# Calculated density of states near the Fermi level and distance to the site's neighbours of point defects in crystals that contain carbon

The table lists the density of states near the Fermi level and distance to the site's neighbours of 17 point defects in crystals that contain carbon, calculated with r2SCAN in VASP.

| crystal | crystal structure | defect | DOS within 0.4 eV of the Fermi level (states/eV per atom) | mean distance to neighbours (Å) |
|---|---|---|---|---|
| LiC6 | P6/mmm | 5.56% B | 0.14 | 1.493 |
| Si7C | P-4m2 | N-doped, cell of 32 atoms | 0.08 | 2.080 |
| TiMo3CN3 | P3m1 | 8.33% W | 0.47 | 2.120 |
| TiNb3Mo2C3 | P3m1 | 8.33% N | 0.50 | 2.148 |
| WMo6C7 | P-6m2 | 5.56% V | 0.23 | 2.174 |
| ZrAlWC | P-6m2 | Ta-doped, cell of 32 atoms | 0.47 | 2.176 |
| VWC2 | Pmm2 | 25% B | 0.78 | 2.182 |
| AlMo3C2N2 | P-3m1 | 12.5% O | 0.24 | 2.184 |
| CrMo3CN3 | P3m1 | O-doped, cell of 32 atoms | 0.46 | 2.234 |
| ZrTiCN | R3m | Hf-doped, cell of 28 atoms | 0.29 | 2.258 |
| Ti8C5 | R-3m | 12.5% Zr | 0.48 | 2.273 |
| Ta2CN | Pmma | O-doped, cell of 32 atoms | 0.40 | 2.301 |
| Zr2TaC | P6_3/mmc | 12.5% O | 0.77 | 2.306 |
| W2MoC3 | P-6m2 | 16.7% P | 0.21 | 2.415 |
| Si4Ge3C | R3m | 25% Al | 0.18 | 2.452 |
| Nb4Al2CN | P-3m1 | 6.25% Sb | 0.39 | 2.678 |
| Ti5Al2C3 | R-3m | 16.7% Pb | 0.32 | 3.014 |

The largest distance to the site's neighbours in the table is found for Ti5Al2C3 with 16.7% Pb (3.014 Å), the smallest for LiC6 with 5.56% B (1.493 Å). No clear relation between the density of states near the Fermi level and the distance to the site's neighbours is seen in this table. Averaged over the 4 crystals that contain aluminium, the distance to the site's neighbours is 2.513 Å. For the other crystals the average is 2.187 Å.